The table lists the defect formation energy and gap between filled and empty levels of 16 point defects in crystals that contain sulfur, calculated with PBE+D3(BJ) in GPAW 26.7.0.

```
crystal     crystal structure                                                                        defect  defect formation energy (eV)  gap between filled and empty levels (eV)
W3MoS8                   Pmm2                                     W vacancy (site 2 of 3), cell of 23 atoms                         6.446                                      0.00
Mo4Se3S5                 P3m1                                    Mo vacancy (site 2 of 4), cell of 35 atoms                         5.219                                      0.00
Mo4Se7S                    Cm                                    Mo vacancy (site 4 of 4), cell of 23 atoms                         5.052                                      0.00
W4Se5S3                    Cm                                     S vacancy (site 1 of 3), cell of 23 atoms                         3.653                                      0.59
W2Mo2SeS7                  Cm                                     S vacancy (site 1 of 7), cell of 23 atoms                         3.426                                      0.48
WMo3Se4S4                P3m1                                     S vacancy (site 3 of 4), cell of 35 atoms                         3.425                                      0.04
Ga4Te2SeS                P3m1                                                   S vacancy, cell of 31 atoms                         3.394                                      0.16
Al4Se3S                  P3m1                                    Se vacancy (site 1 of 3), cell of 31 atoms                         3.227                                      0.74
Mo4TeSe4S3                 Cm                                    Se vacancy (site 4 of 4), cell of 23 atoms                         3.127                                      0.07
HfSnSeS3                 P3m1                                             Se interstitial, cell of 25 atoms                         2.042                                      0.00
TiSnSeS3                 P3m1                                           Sn-on-Se antisite, cell of 24 atoms                         1.604                                      0.00
SnSeS                    P3m1                                           Sn-on-Se antisite, cell of 27 atoms                         1.514                                      0.00
AlPSe2S2                  P-4                                              P interstitial, cell of 25 atoms                         1.217                                      0.00
PtSeS                    P3m1                                              H interstitial, cell of 25 atoms                         0.672                                      0.00
Al2SeS                    R3m                              Se-on-S antisite (site 2 of 2), cell of 32 atoms                         0.524                                      1.18
ZrHfSe3S                 P3m1  Hf interstitial, +0.75% biaxial strain in the (0001) plane, cell of 25 atoms                        -1.696                                      0.00
```

The defect formation energy does not follow the gap between filled and empty levels in any clear way here. Of all entries, the W vacancy in W3MoS8 has the highest defect formation energy, 6.446 eV, and the Hf interstitial in ZrHfSe3S the lowest, -1.696 eV.